This memo covers 18 point defects in crystals that contain zinc. For each, outward shift of the neighbours and defect formation energy were calculated with SevenNet-l3i5, using SevenNet.

```
crystal      crystal structure                                                defect  mean outward shift of neighbours (Å)  defect formation energy (eV)
ZnHgSeS                    R3m                           S vacancy, cell of 27 atoms                                  -0.1                           1.5
MgZn4CdO6                   Cm     Mg-on-Zn antisite (site 3 of 4), cell of 24 atoms                                   0.0                          -2.4
ZnSnSbAs                   R3m                   As-on-Sn antisite, cell of 28 atoms                                  -0.1                           0.5
ZnS                   wurtzite                          Zn vacancy, cell of 35 atoms                                  -0.1                           3.6
MgZn3O4                   P3m1                   Zn-on-Mg antisite, cell of 32 atoms                                   0.0                           2.4
Zn3Te2Se                Cmc2_1            Te vacancy (site 2 of 2), cell of 23 atoms                                   0.0                           2.7
ZnSiO3                    C2/m                          Zn vacancy, cell of 29 atoms                                   0.1                           4.1
ZnRh2O4                 spinel                   Rh-on-Zn antisite, cell of 56 atoms                                   0.1                           3.3
Zn2GeSnO6                   R3                   Sn-on-Ge antisite, cell of 40 atoms                                   0.1                           0.1
Zn3CdSe2S2                P3m1  Se vacancy (next to 3 Cd and 1 Zn), cell of 31 atoms                                  -0.3                           1.7
MgZn2CdO4                 P3m1   O vacancy (next to 1 Mg and 3 Zn), cell of 31 atoms                                  -0.1                           4.6
ZnSiP2                   I-42d                   Si-on-Zn antisite, cell of 32 atoms                                   0.0                           1.3
Zn5Se2S3                    Cm            Se vacancy (site 2 of 2), cell of 29 atoms                                  -0.1                           3.4
CdZnS2                    P3m1   S vacancy (next to 3 Cd and 1 Zn), cell of 35 atoms                                  -0.3                           2.1
ZnBe4Cu                  F-43m                          Cu vacancy, cell of 47 atoms                                   0.0                           0.7
Zn2SeS                   P-4m2                          Se vacancy, cell of 31 atoms                                  -0.1                           3.6
Mg2Zn3CdSe6               P3m1            Mg vacancy (site 1 of 2), cell of 35 atoms                                  -0.1                           4.5
ZnSnAsP                     Cc                    P-on-Sn antisite, cell of 32 atoms                                  -0.2                           0.9
```

The O vacancy in MgZn2CdO4 has the highest defect formation energy in the table, at 4.6 eV. The Mg-on-Zn antisite in MgZn4CdO6 has the lowest, at -2.4 eV. Knowing the defect formation energy of a crystal in this table does not help predict its outward shift of the neighbours. For crystals that contain tin (3 of them), the average defect formation energy is 0.5 eV. For the others it is 2.5 eV. All defects are neutral. Energies refer to exchange of atoms with the pure elements.